## Density of states near the Fermi level, change in volume per atom and distance to the site's neighbours across point defects in crystals that contain niobium

The table lists density of states near the Fermi level, change in volume per atom and distance to the site's neighbours for 12 point defects in crystals that contain niobium. All values were calculated with HISS in the unnamed code.

```
crystal   crystal structure                      defect  DOS within 0.4 eV of the Fermi level (states/eV per atom)  change in volume (%)  mean distance to neighbours (Å)
Nb2Si3C5               P3m1                    16.7% Sb                                                        0.2                 12.67                             2.39
Nb5Si3             P6_3/mcm  Sb-doped, cell of 32 atoms                                                        0.4                  1.62                             2.87
Nb2Al3Cu           P6_3/mmc                      25% Pd                                                        0.2                  0.88                             2.51
Nb2GaC             P6_3/mmc  Hf-doped, cell of 32 atoms                                                        0.3                  0.69                             2.22
NbAl3                I4/mmm                    2.08% In                                                        0.1                  0.62                             2.86
NbCr2           cubic Laves   V-doped, cell of 24 atoms                                                        0.5                  0.62                             2.47
Nb3Sn                 Pm-3n  Sb-doped, cell of 32 atoms                                                        0.9                 -0.12                             2.93
NbO                   Pm-3m                     4.17% W                                                        0.2                 -0.29                             2.06
NbS               NiAs type   W-doped, cell of 48 atoms                                                        0.5                 -0.34                             2.48
NbN                 WC type  Cu-doped, cell of 36 atoms                                                        0.1                 -0.48                             2.31
NbAlRu2             Heusler  Fe-doped, cell of 32 atoms                                                        0.0                 -0.63                             2.62
NbRu3            Cu3Au type   V-doped, cell of 32 atoms                                                        0.8                 -0.87                             2.64
```

No clear trend links the distance to the site's neighbours to the change in volume per atom here.